**Computed maximum zone-centre phonon frequency without LO shift, density and minimum optical phonon frequency of selected crystals that contain tellurium**

The table lists the maximum zone-centre phonon frequency without LO shift, density and minimum optical phonon frequency of 11 crystals that contain tellurium, calculated with LDA in CP2K.

```
crystal	max. phonon at Γ, no LO shift (cm⁻¹)	density (g/cm³)	min. optical phonon at Γ (cm⁻¹)
Tl2Te5 (I4/m)	156.8	7.5	20.2
ZnHg2Te3 (Imm2)	183.3	7.5	24.8
HgZnTe2 (P-4m2)	181.3	7.1	32.0
SnPb2Te2S (P-3m1)	183.5	7.9	11.8
Hg3TeSe2 (P3m1)	179.1	8.2	18.3
ZrTe (NiAs type)	200.7	7.9	131.3
Pb2TeS (P4/mmm)	95.1	8.4	-76.2
GaInGe2Te5 (R3m)	196.7	6.6	27.5
Sb2TeSe2 (R-3m)	191.2	6.4	59.9
Ca2Si2Te3S3 (C2/m)	479.9	4.4	-96.5
AlAgTe2 (P-42_1m)	272.8	6.6	-97.8
```

The density ranges from 4.4 g/cm³ for Ca2Si2Te3S3 to 8.4 g/cm³ for Pb2TeS. A higher maximum zone-centre phonon frequency without LO shift is mostly accompanied by a lower density. For ZrTe and HgZnTe2 the trend does not hold: ZrTe has the higher maximum zone-centre phonon frequency without LO shift (200.7 cm⁻¹, 181.3 cm⁻¹ for HgZnTe2), and its density of 7.9 g/cm³ is higher than the 7.1 g/cm³ of HgZnTe2. Negative entries in the phonon table denote imaginary frequencies, which indicate that the structure is not stable in this form. Calculations of this type do not determine synthesisability. Several of the crystals considered may exist only on paper.